Films with (11-20) faces: ionisation energy, minimum direct gap, electron affinity and surface energy

We start from a table of 13 films with (11-20) faces. For each one it gives the ionisation energy, minimum direct gap, electron affinity and surface energy, as calculated with r2SCAN+rVV10 in the unnamed plane-wave code.

| crystal | crystal structure | film | ionisation energy (eV) | minimum direct gap (eV) | electron affinity (eV) | surface energy (J/m²) |
|---|---|---|---|---|---|---|
| NaBiO3(11-20) | R-3 | 11.2 Å | 7.27 | 1.32 | 5.944 | 1.172 |
| Y2ZnNiO6(11-20) | R-3 | 5.4 Å | 6.46 | 0.67 | 5.800 | 1.486 |
| SiC2(11-20) | P3m1 | 5.9 Å | 5.22 | 0.71 | 4.667 | 1.822 |
| Al4SbAsP2(11-20) | R3m | 8.0 Å | 5.41 | 1.51 | 4.211 | 0.868 |
| CdS(11-20) | wurtzite | 10.3 Å | 6.34 | 2.15 | 4.187 | 0.546 |
| HgZnTe2(11-20) | R3m | 9.0 Å | 5.32 | 1.44 | 3.878 | 0.297 |
| Zn2AsBr(11-20) | R3m | 6.1 Å | 5.66 | 1.95 | 3.713 | 0.399 |
| CdPbSeS(11-20) | R3m | 6.3 Å | 5.57 | 2.13 | 3.602 | 0.449 |
| NaCoO2(11-20) | R-3m | 5.8 Å | 3.69 | 0.63 | 3.148 | 2.209 |
| BaMg2As2(11-20) | P-3m1 | 6.7 Å | 3.96 | 1.28 | 2.979 | 0.886 |
| ZrZnN2(11-20) | P3m1 | 6.5 Å | 4.57 | 2.62 | 2.087 | 1.782 |
| Y2ScGaN4(11-20) | R3m | 6.6 Å | 3.48 | 1.51 | 1.968 | 2.100 |
| LaY3O6(11-20) | P3m1 | 5.6 Å | 4.16 | 3.01 | 1.190 | 1.626 |

Crystals with a larger electron affinity mostly have a higher ionisation energy as well. A case that runs against it is SiC2(11-20), whose electron affinity of 4.667 eV exceeds the 3.713 eV of Zn2AsBr(11-20), while its ionisation energy of 5.22 eV is lower than the value for Zn2AsBr(11-20), 5.66 eV. In this set, no crystal has an electron affinity above that of NaBiO3(11-20) (5.944 eV), and none has one below that of LaY3O6(11-20) (1.190 eV).